**Volume per atom and density of states near the Fermi level for a set of crystals that contain gallium**

We consider here 11 crystals that contain gallium, whose volume per atom and density of states near the Fermi level were computed with PBEsol in GPAW and are listed in the table that follows. The mean atomic mass depends only on the formula and is therefore not a calculated quantity.

```
crystal	structure	volume per atom (Å³)	DOS within 0.2 eV of the Fermi level (states/eV per atom)	mean atomic mass (u)
GaFe3	I4/mmm	11.4	1.1	59
HfGaNi2	Heusler	13.6	0.7	91
ZrGaNi2	Heusler	13.7	0.8	70
MnGa2Si	Heusler	15.4	0.8	56
AlGa3	P4/mmm	17.4	0.4	59
LaGa5Co	P4/mmm	18.1	0.3	78
AlGaB2As4	Pmm2	18.4	0.3	52
GaAu4Pb	R3	19.6	0.4	177
Ga3Pb2S2	R-3m	21.8	0.6	98
SrAlGa	P-6m2	26.2	0.5	61
Ga2InBi3	P3m1	33.6	0.1	147
```

No crystal in the table exceeds Ga2InBi3 in volume per atom (33.6 Å³), and none falls below GaFe3 (11.4 Å³). The density of states near the Fermi level and the volume per atom broadly move in opposite directions: where the one is higher, the other is usually smaller. Compare SrAlGa with LaGa5Co. With 0.5 states/eV per atom against 0.3 states/eV per atom, SrAlGa has a higher density of states near the Fermi level, yet its volume per atom of 26.2 Å³ is larger than the 18.1 Å³ of LaGa5Co.